Crystals that contain zirconium and their volume per atom, Young's modulus and transverse speed of sound

Here we have 10 crystals that contain zirconium, and for each of them the volume per atom, Young's modulus and transverse speed of sound as calculated with PBEsol. The calculations were run in CP2K.

```
crystal                    volume per atom (Å³)  Young's modulus (GPa)  transverse speed of sound (km/s)
Zr3TaC4 (Pm-3m)                            12.2                  468.8                             4.760
ZrAl2 (cubic Laves)                        17.4                  229.6                             4.602
Ba2ZrNbO6 (Fm-3m)                          14.3                  241.3                             3.854
PbZrO3 (cubic perovskite)                  14.5                  218.0                             3.252
ZrHfSe2O2 (Pmm2)                           19.6                  136.8                             2.879
ZrNbPb2O6 (Fm-3m)                          14.0                  147.1                             2.559
ZrAg (P4/nmm)                              19.5                  139.9                             2.513
ZrCd2 (cubic Laves)                        20.9                  119.8                             2.351
ZrCu2Ag (Heusler)                          15.3                  113.2                             2.161
ZrAg (P4/mmm)                              19.1                   97.8                             2.039
```

On the whole, crystals with a higher Young's modulus also have a higher transverse speed of sound, though the pattern is not without exceptions. The tendency does not always hold. For Ba2ZrNbO6 the Young's modulus is 241.3 GPa, for ZrAl2 it is 229.6 GPa. The transverse speed of sound of Ba2ZrNbO6 is 3.854 km/s, which is lower than the 4.602 km/s of ZrAl2. If we separate out the 3 crystals that contain silver, their mean Young's modulus is 117.0 GPa, against 223.1 GPa for the rest.